## Crystals of space group I4mm: effective hole mass, effective electron mass and band gap

The table below lists the effective hole mass, effective electron mass and band gap of 6 crystals of space group I4mm. All values were calculated with r2SCAN using VASP 6.6.1. These calculations start from structures that had been relaxed with PBE, not with the method used for the values themselves.

```
crystal       hole mass (mₑ)  electron mass (mₑ)  band gap (eV)
Sr2CaHf2O7              1.40                0.52          4.143
Sr2CaZr2O7              1.41                0.55          3.651
Sr2CaTi2O7              1.36                0.65          2.257
LaYCdO4                 1.20                0.67          1.157
YBiTeO2                 0.40                0.21          1.115
Sn2Pb3Te3Se2            0.13                0.23          0.334
```

The band gap of Sr2CaHf2O7, 4.143 eV, is the largest in the table, while that of Sn2Pb3Te3Se2, 0.334 eV, is the smallest. There is a tendency in the table for the band gap to be larger where the effective hole mass is larger. The tendency is not without exceptions. Compare Sr2CaZr2O7 with Sr2CaHf2O7: the effective hole mass of Sr2CaZr2O7, 1.41 mₑ, is larger than the 1.40 mₑ of Sr2CaHf2O7, and yet the band gap of Sr2CaZr2O7, 3.651 eV, is smaller than that of Sr2CaHf2O7, 4.143 eV.